# Computed band gaps for a set of crystals of space group P-4m2 that contain nitrogen

Here we look at 8 crystals of space group P-4m2 that contain nitrogen. Their band gaps, as listed below, are results of calculations with SCAN, performed in VASP. The geometry of each crystal was fixed in advance by a relaxation with r2SCAN. The mean atomic mass is included for comparison. It is fixed by the formula and is not a computed result.

| crystal | mean atomic mass (u) | band gap (eV) |
|---|---|---|
| GaIn5N6 | 60.7 | 0.000 |
| Pt2NCl | 109.9 | 0.000 |
| Pt2IN | 132.8 | 0.000 |
| Pt2BrN | 121.0 | 0.000 |
| ScIn5N6 | 58.6 | 0.348 |
| ScGa5N6 | 39.8 | 2.075 |
| ScAl5N6 | 22.0 | 3.094 |
| GaAlN2 | 31.2 | 3.291 |

When we compare mean atomic mass and band gap, we find that they tend to move in opposite directions: a higher mean atomic mass mostly goes with a smaller band gap. The tendency does not hold for every pair. Compare GaAlN2 and ScAl5N6: GaAlN2 has the higher mean atomic mass (31.2 u against 22.0 u), while its band gap is larger (3.291 eV against 3.094 eV). In the series ScAl5N6 3.094 eV, ScGa5N6 2.075 eV, ScIn5N6 0.348 eV, a single element is replaced by the next one down its group, and each replacement lowers the band gap. Of the crystals in the table, 3 contain platinum. Their mean band gap is 0.000 eV, whereas the remaining crystals have a mean of 1.762 eV.